Effective hole mass and minimum direct gap for a set of crystals of three elements

We calculate the effective hole mass and minimum direct gap of 10 crystals of three elements with LAK, using VASP, and collect the values in the table below. We use crystal structures that were relaxed beforehand with PBEsol. The mean atomic mass in the table is not a result of the calculations but follows from the formula.

| crystal | structure | hole mass (mₑ) | mean atomic mass (u) | minimum direct gap (eV) |
|---|---|---|---|---|
| Al7InN8 | P3m1 | 0.878 | 26.0 | 2.11 |
| Si5SnC6 | P3m1 | 0.631 | 27.6 | 3.30 |
| HfTiO4 | Pmmm | 2.173 | 48.4 | 2.40 |
| TiSnS4 | Imma | 0.331 | 49.1 | 0.47 |
| NaLiTe | Pnma | 0.555 | 52.5 | 3.50 |
| Ga3InP4 | R3m | 0.313 | 56.0 | 1.92 |
| RbLaO2 | R-3m | 1.265 | 64.1 | 3.81 |
| Be3CdTe4 | Cm | 0.396 | 81.2 | 2.35 |
| AlGa4Sb5 | I-4 | 0.115 | 91.5 | 1.03 |
| ZnPbTe2 | P-4m2 | 0.453 | 131.9 | 1.67 |

Crystals with a larger minimum direct gap tend to have a larger effective hole mass as well, though the relation is not strict. Compared with Al7InN8, NaLiTe has a larger minimum direct gap, 3.50 eV against 2.11 eV, but an effective hole mass that is smaller, 0.555 mₑ against 0.878 mₑ. The minimum direct gap ranges from 0.47 eV for TiSnS4 to 3.81 eV for RbLaO2.